In the table, 8 films with (001) faces appear with their density of states near the Fermi level, mean nearest-neighbour distance, surface energy and work function. Each value was calculated with PBEsol in GPAW 26.7.0.

```
crystal       crystal structure    film  DOS within 0.2 eV of the Fermi level (states/eV per atom)  mean nearest-neighbour distance (Å)  surface energy (J/m²)  work function (eV)
PtRu2(001)                 Immm  16.3 Å                                                        1.3                                 2.63                  3.646               4.440
Ti2WSi6(001)               C222   6.5 Å                                                        0.9                                 2.56                  2.188               3.799
MoB(001)                   Cmcm   4.6 Å                                                        0.8                                 2.01                  3.810               4.319
Ga4Ni3(001)                C2/m   9.1 Å                                                        0.5                                 2.38                  1.342               4.495
Ti2WGe6(001)               C222  20.1 Å                                                        0.5                                 2.61                  1.684               3.993
MoGe(001)                 P2_13   4.9 Å                                                        0.5                                 2.48                  1.767               4.598
VC(001)               rock salt   4.1 Å                                                        0.5                                 2.00                  1.671               4.014
GeC(001)              rock salt  10.8 Å                                                        0.3                                 2.14                  0.871               4.584
```

The surface energy was highest for MoB(001) and lowest for GeC(001), with values of 3.810 J/m² and 0.871 J/m². As a rule, though not without exceptions, the crystals with the higher surface energy were also those with the higher density of states near the Fermi level. Comparing MoB(001) with PtRu2(001) gave a counterexample. The surface energy of MoB(001), 3.810 J/m², was higher than that of PtRu2(001), 3.646 J/m², whereas its density of states near the Fermi level, 0.8 states/eV per atom, was lower than the 1.3 states/eV per atom found for PtRu2(001). Taking only the 3 crystals that contain germanium, we obtained a mean surface energy of 1.441 J/m², compared with 2.531 J/m² for all others.